Table of volume per atom and density of states near the Fermi level for crystals that contain palladium

Below are 18 crystals that contain palladium with their volume per atom and density of states near the Fermi level, all computed with PBEsol using GPAW.

| crystal | structure | volume per atom (Å³) | DOS within 0.2 eV of the Fermi level (states/eV per atom) |
|---|---|---|---|
| FeCo2Pd | P2_1/m | 11.90 | 1.08 |
| FePd2Pt | F-43m | 14.34 | 0.79 |
| NbPdGe | P4/nmm | 16.33 | 0.67 |
| TiAgPdSi | F-43m | 14.88 | 0.65 |
| HfPd4Ge | P-6m2 | 15.66 | 0.59 |
| AuPd2Ge | Heusler | 15.48 | 0.57 |
| MnInNiPd | F-43m | 14.55 | 0.57 |
| AuPdBi4Sb4 | C222 | 26.78 | 0.54 |
| Pd2Ge | P6_3/mmc | 14.62 | 0.51 |
| ScPd2Sn | Heusler | 17.10 | 0.48 |
| CuPd2Bi | P-6m2 | 18.83 | 0.44 |
| Cu2PdSn | Heusler | 14.48 | 0.33 |
| Li2CdPd | Heusler | 14.70 | 0.32 |
| CoPdSiGe | Pm | 13.58 | 0.32 |
| Al2Ga2PdGe | R3m | 18.22 | 0.30 |
| ZnPd | P4/mmm | 13.71 | 0.21 |
| Zn2PdPt | Cmcm | 13.82 | 0.19 |
| PdRhO2 | R-3m | 11.97 | 0.18 |

A plot of density of states near the Fermi level against volume per atom for these crystals would show scatter rather than a trend. FePd2Pt and Cu2PdSn have nearly the same volume per atom (14.34 Å³ and 14.48 Å³) but clearly different densities of states near the Fermi level (0.79 states/eV per atom and 0.33 states/eV per atom). Calculations of this kind do not show whether all of these crystals can be made. Some exist only on paper.